## Maximum gap near the Fermi level and maximum atomic spin moment for a set of point defects in crystals that contain oxygen

For this part of the work we calculated the maximum gap near the Fermi level and maximum atomic spin moment of 11 point defects in crystals that contain oxygen, using LAK as implemented in VASP 6.6.1, and the results are collected in the table below. The geometries entering these calculations come from an earlier relaxation with PBEsol.

| crystal | crystal structure | defect | max. gap near the Fermi level (eV) | max. spin moment of an atom (μB) |
|---|---|---|---|---|
| ScAl3O6 | R3 | Zr-doped, cell of 40 atoms | 5.79 | 0.544 |
| Al3GaO6 | R3 | Sn-doped, cell of 40 atoms | 3.96 | 0.347 |
| ZrO2 | P4_2/nmc | 25% Ta | 3.84 | 0.713 |
| MgZnO2 | R-3m | Zn vacancy, +2.4% biaxial strain in the (0001) plane, cell of 27 atoms | 3.55 | 0.168 |
| La2O3 | P-3m1 | Ce-doped, cell of 30 atoms | 3.49 | 0.963 |
| LiAlO2 | R-3m | Pb-doped, +1% biaxial strain in the (0001) plane, cell of 52 atoms | 3.34 | 0.289 |
| InGaZnO4 | R3m | In vacancy, cell of 27 atoms | 2.01 | 0.485 |
| Ta2NbVO10 | Pm | 5% N | 1.69 | 0.610 |
| Na2NbBiO6 | R3 | Na vacancy (site 1 of 2), cell of 29 atoms | 1.42 | 0.097 |
| FeBO3 | R-3c | Fe vacancy, cell of 39 atoms | 0.89 | 4.163 |
| ScInCu2O4 | R-3m | Cu-on-Sc antisite, cell of 32 atoms | 0.71 | 0.814 |

No consistent trend links the maximum gap near the Fermi level to the maximum atomic spin moment across these crystals. Among these crystals, the Fe vacancy in FeBO3 has the largest maximum atomic spin moment, at 4.163 μB, while the Na vacancy in Na2NbBiO6 has the smallest, at 0.097 μB.